For 7 crystals that contain lead, the densities of states near the Fermi level were computed with optB88-vdW. The program used was CP2K 2026.2. The table summarises the results. Before these calculations were made, the structures were relaxed with r2SCAN. Only the mean atomic mass is not a calculated quantity here, as it follows from the formula.

```
crystal	structure	DOS within 0.2 eV of the Fermi level (states/eV per atom)	mean atomic mass (u)
RhPb2	I4/mcm	0.545	172
Ga5GePb2	P3m1	0.418	104
PtSiPb	half-Heusler	0.407	143
Si7Pb3	I-4m2	0.330	82
ZnCu2PbSe4	I-42m	0.285	89
ZrNbSnPbO6	Imm2	0.252	61
Ga2PbH2	P-3m1	0.168	70
```

Of the crystals in the table, RhPb2 has the highest density of states near the Fermi level, 0.545 states/eV per atom, and Ga2PbH2 has the lowest, 0.168 states/eV per atom. In most cases, a crystal whose density of states near the Fermi level is higher also has a mean atomic mass that is higher. Not every crystal fits this picture. For Ga5GePb2 the density of states near the Fermi level is 0.418 states/eV per atom, which is higher than the 0.407 states/eV per atom of PtSiPb, but for PtSiPb the mean atomic mass is 143 u, and that of Ga5GePb2, 104 u, is lower.